Mean nearest-neighbour distance and formation energy for a set of crystals that contain silicon

For 8 crystals that contain silicon, the table gives the mean nearest-neighbour distance and formation energy as calculated with r2SCAN. The calculations were run in VASP 6.6.1. The mean atomic mass needs no calculation of this kind, since it follows from the formula of each crystal.

```
crystal,mean nearest-neighbour distance (Å),mean atomic mass (u),formation energy (eV/atom)
Ta4V6SiGe (P-3m1),2.59,94.2,-0.3259
VPt2Si3 (Pmc2_1),2.43,87.6,-0.6302
W2Si3Ge (Pm),2.59,87.4,-0.1787
Ni6Ir2Si3Ge (Pm),2.32,74.5,-0.4728
Mo2Si (P-31m),2.41,73.3,0.2826
MoSi (P2_13),2.43,62.0,-0.3203
Si3Ge2SnC2 (Pm),2.04,46.5,0.2494
ZnSiO3 (Cm),1.74,28.3,-2.2160
```

There is a general tendency for the mean atomic mass and the mean nearest-neighbour distance to rise together, though not in every case. This does not hold for Ni6Ir2Si3Ge and MoSi. Although Ni6Ir2Si3Ge has a higher mean atomic mass, 74.5 u against 62.0 u, its mean nearest-neighbour distance of 2.32 Å is smaller than the 2.43 Å of MoSi.